## Mean nearest-neighbour distance and formation energy for a set of crystals of space group Fdd2

We calculated the mean nearest-neighbour distance and formation energy for 10 crystals of space group Fdd2 and collected the results in the table below. The method was PET-MAD-S 1.6, and the program was UPET. The mean atomic mass in the table was not a result of the calculations. It followed directly from the chemical formula.

| crystal | mean nearest-neighbour distance (Å) | mean atomic mass (u) | formation energy (eV/atom) |
|---|---|---|---|
| TiWSn4 | 2.8240 | 118 | 0.0422 |
| BaSbBr | 3.1312 | 113 | −1.2175 |
| NaBiS2 | 2.7019 | 74 | −0.8916 |
| MoSiGe | 2.5931 | 66 | −0.2242 |
| ZrSiGe | 2.6920 | 64 | −0.5308 |
| TiSiGe | 2.5686 | 50 | −0.4424 |
| HfP2S6 | 2.0808 | 48 | −0.8394 |
| ZrP2S6 | 2.0833 | 38 | −0.8371 |
| TiP2S6 | 2.0664 | 34 | −0.7403 |
| NaLiH4N2 | 1.3258 | 8 | −0.4647 |

Of all the crystals, BaSbBr had the largest mean nearest-neighbour distance (3.1312 Å), while NaLiH4N2 had the smallest (1.3258 Å). When we sorted the crystals by mean nearest-neighbour distance, the mean atomic mass mostly rose along with it: where the mean nearest-neighbour distance was larger, the mean atomic mass was usually higher too. Not all crystals followed this. Compared with TiWSn4, BaSbBr had a larger mean nearest-neighbour distance, 3.1312 Å against 2.8240 Å, and still a lower mean atomic mass, 113 u against 118 u. In the series TiP2S6 2.0664 Å, ZrP2S6 2.0833 Å, HfP2S6 2.0808 Å, only one element changed, each time to the next one down the same group. The mean nearest-neighbour distance did not change in one direction throughout.